# Point defects in crystals that contain selenium: substitution energy, distance to the site's neighbours and maximum gap near the Fermi level

This table covers 15 point defects in crystals that contain selenium. Their substitution energy, distance to the site's neighbours and maximum gap near the Fermi level were calculated in the unnamed code at the PBE+D3(BJ) level.

| crystal | crystal structure | defect | substitution energy (eV) | mean distance to neighbours (Å) | max. gap near the Fermi level (eV) |
|---|---|---|---|---|---|
| InSe | P6_3/mmc | Zn-doped, cell of 32 atoms | 0.61 | 2.5222 | 0.20 |
| Ga3In3Te4Se2 | Cm | As-doped, cell of 36 atoms | 0.95 | 2.5652 | 0.21 |
| MoSeS | P-6m2 | Sb-doped, cell of 24 atoms | 4.68 | 2.5564 | 0.27 |
| GaInSe2 | Pm | Zn-doped, cell of 32 atoms | 0.61 | 2.5020 | 0.28 |
| Zr2Sn2Se5S3 | Cm | Br-doped, cell of 24 atoms | -0.47 | 2.8824 | 0.29 |
| Hf3TiSe3S5 | P3m1 | Bi-doped, cell of 48 atoms | 3.44 | 2.7357 | 0.29 |
| Ga3InSe3S | P3m1 | Sn-doped, +2% biaxial strain in the (0001) plane, cell of 32 atoms | 1.06 | 2.6563 | 0.33 |
| WSeS | P3m1 | Sb-doped, cell of 36 atoms | 2.21 | 2.7847 | 0.36 |
| In4Se3S | P3m1 | I-doped, cell of 32 atoms | 0.83 | 2.9781 | 0.41 |
| Ga3InSe2S2 | P3m1 | Sn-doped, cell of 32 atoms | 1.23 | 2.6185 | 0.47 |
| WMoSe3S | Cm | P-doped, cell of 24 atoms | 1.66 | 2.4181 | 0.51 |
| Hf2SeS3 | P3m1 | Cl-doped, cell of 24 atoms | -0.02 | 2.6493 | 0.53 |
| Ga4TeSe3 | P3m1 | S-doped, cell of 32 atoms | -0.24 | 2.3975 | 0.55 |
| MoSe2 | R3m | As-doped, −0.75% biaxial strain in the (0001) plane, cell of 36 atoms | 1.39 | 2.5350 | 0.62 |
| Al4Se3S | P3m1 | Ge-doped, cell of 32 atoms | 1.54 | 2.4981 | 0.80 |

In this table, distance to the site's neighbours and maximum gap near the Fermi level show no clear relation. The largest distance to the site's neighbours in the table belongs to I-doped In4Se3S (2.9781 Å), the smallest to S-doped Ga4TeSe3 (2.3975 Å).

Energies of the defects, all neutral, refer to exchange of atoms with the pure elements.